Computed lattice parameter a and lattice parameter b in crystals of space group Pmmm that contain rhodium

The table lists the lattice parameter a and lattice parameter b of 7 crystals of space group Pmmm that contain rhodium, calculated with r2SCAN in the unnamed plane-wave code.

| crystal | a (Å) | b (Å) |
|---|---|---|
| Al4CoNi2Rh | 2.8821 | 5.769 |
| Al6CoRh3Ru2 | 2.9746 | 4.166 |
| MnInNiRh | 3.3825 | 4.148 |
| MnZnNiRh | 3.0411 | 4.092 |
| MnAlNiRh | 3.0548 | 4.056 |
| MnGaNiRh | 3.2438 | 3.954 |
| RhIrWMo | 3.8773 | 3.888 |

There is a tendency for the lattice parameter b to be smaller where the lattice parameter a is larger. The trend does not hold everywhere. Compared with MnAlNiRh, MnInNiRh has a larger lattice parameter a (3.3825 Å against 3.0548 Å), but its lattice parameter b is larger (4.148 Å against 4.056 Å). Of the crystals in the table, RhIrWMo has the largest lattice parameter a at 3.8773 Å, and Al4CoNi2Rh has the smallest, at 2.8821 Å. The 3 crystals that contain aluminium have a mean lattice parameter a of 2.9705 Å, compared with 3.3862 Å for the others. A steady rise in lattice parameter a is seen in MnAlNiRh 3.0548 Å, MnGaNiRh 3.2438 Å, MnInNiRh 3.3825 Å, where one element moves down its group and the rest stays unchanged.